The following table presents calculated values of the maximum atomic spin moment, distance to the site's neighbours, maximum gap near the Fermi level and change in volume per atom for 10 point defects in crystals that contain oxygen. The calculations were performed in VASP 6.6.1 with PBEsol.

```
crystal    crystal structure                                             defect  max. spin moment of an atom (μB)  mean distance to neighbours (Å)  max. gap near the Fermi level (eV)  change in volume (%)
AlGa2InO6                 R3                         Zn-doped, cell of 40 atoms                             0.080                           2.1261                               2.692                 -1.08
ZnSiO3                  Ibam                                             25% In                             0.205                           2.0292                               2.445                -10.78
LiTaO3                   R3c                                            4.17% N                             0.494                           2.1242                               2.221                  0.55
Mg3Al2O6                 R3m                         Ag-doped, cell of 44 atoms                             0.331                           2.1446                               2.203                  1.38
Al4CdO7                 C2/c                                           12.5% Hg                             0.175                           2.1989                               2.175                  4.00
ZrHfGe2O8                I-4                         Sb-doped, cell of 24 atoms                             0.243                           2.0082                               2.105                  3.84
Mg2ZnO3               I4/mmm  6.67% N, +0.75% biaxial strain in the (001) plane                             0.271                           2.0939                               2.022                  0.56
Si2SnO6                   C2                         Sb-doped, cell of 36 atoms                             0.220                           1.9855                               1.695                  1.26
SiCO4                 I4_1md                          P-doped, cell of 24 atoms                             0.253                           1.6066                               1.517                  3.03
MgSiO3                  C2/m                                             25% Sb                             0.241                           2.3707                               1.352                 13.69
```

No clear connection between the maximum gap near the Fermi level and the maximum atomic spin moment can be discerned in these data.